Calculated maximum gap near the Fermi level, distance to the site's neighbours and change in volume per atom for lead-doped crystals that contain tellurium

This report covers 12 lead-doped crystals that contain tellurium. Their maximum gap near the Fermi level, distance to the site's neighbours and change in volume per atom were obtained from r2SCAN+rVV10 calculations carried out with the unnamed code.

| crystal | crystal structure | defect | max. gap near the Fermi level (eV) | mean distance to neighbours (Å) | change in volume (%) |
|---|---|---|---|---|---|
| ZnTe | wurtzite | Pb-doped, cell of 36 atoms | 1.3 | 3.037 | 3.012 |
| Zn2AlCuTe4 | I-42m | Pb-doped, cell of 40 atoms | 1.0 | 2.966 | 2.055 |
| Mg2InAgTe4 | I-42m | Pb-doped, cell of 40 atoms | 0.9 | 2.995 | 1.043 |
| SiBi4Te7 | P-3m1 | Pb-doped, cell of 48 atoms | 0.7 | 3.210 | -0.689 |
| GeBi4Te7 | P-3m1 | Pb-doped, cell of 36 atoms | 0.6 | 3.211 | -0.599 |
| Sb2TeSe2 | R3m | Pb-doped, cell of 35 atoms | 0.6 | 3.045 | 0.373 |
| Bi3SbTe5Se | Cm | Pb-doped, cell of 40 atoms | 0.5 | 3.184 | -0.012 |
| Ga2Te5 | I4/m | Pb-doped, cell of 56 atoms | 0.5 | 2.980 | 1.097 |
| Ga3InTeS3 | P3m1 | Pb-doped, cell of 32 atoms | 0.4 | 2.937 | 1.883 |
| GaCd2AgTe4 | I-42m | Pb-doped, cell of 32 atoms | 0.3 | 2.976 | 2.463 |
| Sb2Te2Se | R-3m | Pb-doped, cell of 35 atoms | 0.3 | 3.110 | -0.020 |
| GeSb2Te4 | R3m | Pb-doped, cell of 28 atoms | 0.2 | 3.042 | 2.285 |

Among these crystals, Pb-doped Ga3InTeS3 has the smallest distance to the site's neighbours, 2.937 Å, while Pb-doped GeBi4Te7 has the largest distance to the site's neighbours, 3.211 Å. There is a tendency in the table: a larger change in volume per atom mostly comes with a smaller distance to the site's neighbours. The tendency does not hold for Pb-doped ZnTe and Pb-doped Ga3InTeS3. The change in volume per atom of Pb-doped ZnTe is larger, 3.012 % compared with 1.883 %, but its distance to the site's neighbours, 3.037 Å, is larger than that of Pb-doped Ga3InTeS3, 2.937 Å. Pb-doped GeSb2Te4 and Pb-doped Ga2Te5 do not follow the tendency either. With 2.285 % for Pb-doped GeSb2Te4 and 1.097 % for Pb-doped Ga2Te5, the change in volume per atom is larger for Pb-doped GeSb2Te4, while the distance to the site's neighbours is larger for Pb-doped GeSb2Te4, at 3.042 Å against 2.980 Å. If we split the table into the 3 crystals that contain bismuth and the rest, the mean distance to the site's neighbours comes out at 3.202 Å and 3.010 Å respectively.